# Worked example: the bulk modulus, Debye temperature and Young's modulus of crystals that contain molybdenum

In this example we consider 18 crystals that contain molybdenum. For each of them the bulk modulus, Debye temperature and Young's modulus were calculated at the MACE-MPA-0 level using MACE, and the results are collected in the following table.

<table>
<tr><th>crystal</th><th>bulk modulus (GPa)</th><th>elastic Debye temperature (K)</th><th>Young's modulus (GPa)</th></tr>
<tr><td>Ta2VMoC4 (C2/m)</td><td>343.52</td><td>622.83</td><td>474</td></tr>
<tr><td>CuPtMo6 (Pm-3)</td><td>296.89</td><td>363.90</td><td>224</td></tr>
<tr><td>Fe2CoMo3B3 (Amm2)</td><td>288.73</td><td>564.02</td><td>315</td></tr>
<tr><td>Ru4WMo3 (P-6m2)</td><td>275.87</td><td>357.72</td><td>229</td></tr>
<tr><td>PdRh7Mo (Imm2)</td><td>252.01</td><td>445.93</td><td>324</td></tr>
<tr><td>Zr3Ti3MoN7 (Cm)</td><td>249.83</td><td>604.24</td><td>282</td></tr>
<tr><td>NbMo (P2/m)</td><td>246.71</td><td>348.88</td><td>182</td></tr>
<tr><td>Ta2CoMo (Heusler)</td><td>242.96</td><td>343.59</td><td>243</td></tr>
<tr><td>Cr2WMoSi8 (P-1)</td><td>231.08</td><td>704.09</td><td>399</td></tr>
<tr><td>TaCo4Mo (P-6m2)</td><td>218.58</td><td>392.84</td><td>225</td></tr>
<tr><td>Co4Ni3Mo (P-4m2)</td><td>214.83</td><td>516.28</td><td>290</td></tr>
<tr><td>Ru2MoSi6 (I4/mmm)</td><td>194.65</td><td>507.73</td><td>222</td></tr>
<tr><td>NbAlMo (P3m1)</td><td>190.14</td><td>363.86</td><td>152</td></tr>
<tr><td>ZrMoS2 (Pmm2)</td><td>177.81</td><td>462.05</td><td>208</td></tr>
<tr><td>Al2CoMo (P4/mmm)</td><td>171.68</td><td>453.96</td><td>180</td></tr>
<tr><td>Ti2NiMo (P4/mmm)</td><td>137.56</td><td>336.47</td><td>116</td></tr>
<tr><td>VMoGe3As (Cm)</td><td>128.15</td><td>438.01</td><td>212</td></tr>
<tr><td>ZrMoSiN (R3m)</td><td>95.41</td><td>319.09</td><td>95</td></tr>
</table>

- Among these crystals, the Young's modulus is highest for Ta2VMoC4 and lowest for ZrMoSiN, with values of 474 GPa and 95 GPa respectively.
- In most cases, a crystal whose Young's modulus is higher also has a bulk modulus that is higher.
- Not every crystal fits this picture. For Cr2WMoSi8 the Young's modulus is 399 GPa, which is higher than the 224 GPa of CuPtMo6, but for CuPtMo6 the bulk modulus is 296.89 GPa, and that of Cr2WMoSi8, 231.08 GPa, is lower.
- It is useful to divide the table into two groups. For the 3 crystals that contain tantalum, the mean Young's modulus is 314 GPa. For the other crystals it is 229 GPa.
- Although CuPtMo6 and Ru2MoSi6 have almost equal Young's modulus, 224 GPa and 222 GPa, their values of bulk modulus are clearly different, 296.89 GPa and 194.65 GPa.

Whether all of these crystals can be made is a question that calculations of this kind do not answer. Some of them exist only on paper.